## Notes on mean nearest-neighbour distance and effective hole mass in crystals of three elements

Below are 9 crystals of three elements with their mean nearest-neighbour distance and effective hole mass. All values were calculated in VASP 6.6.1 at the LDA level.

\begin{tabular}{lrr}
\hline
crystal & mean nearest-neighbour distance (Å) & hole mass (mₑ) \\
\hline
LiAgCl2 (I4\_1/amd) & 2.50 & 0.597 \\
Sc2InN3 (P-3m1) & 2.23 & 0.391 \\
CsPb2I5 (I4/mcm) & 3.24 & 0.825 \\
YScN2 (P3m1) & 2.16 & 0.434 \\
ScInN2 (C2/m) & 2.23 & 0.709 \\
TaSbO5 (Pm) & 1.91 & 1.964 \\
CsPb2Br5 (I4/mcm) & 3.03 & 1.159 \\
Ga4AsP3 (Amm2) & 2.35 & 0.177 \\
Ca5ZnO6 (P-3m1) & 2.31 & 0.885 \\
\hline
\end{tabular}

In this table the effective hole mass and the mean nearest-neighbour distance show no clear relation.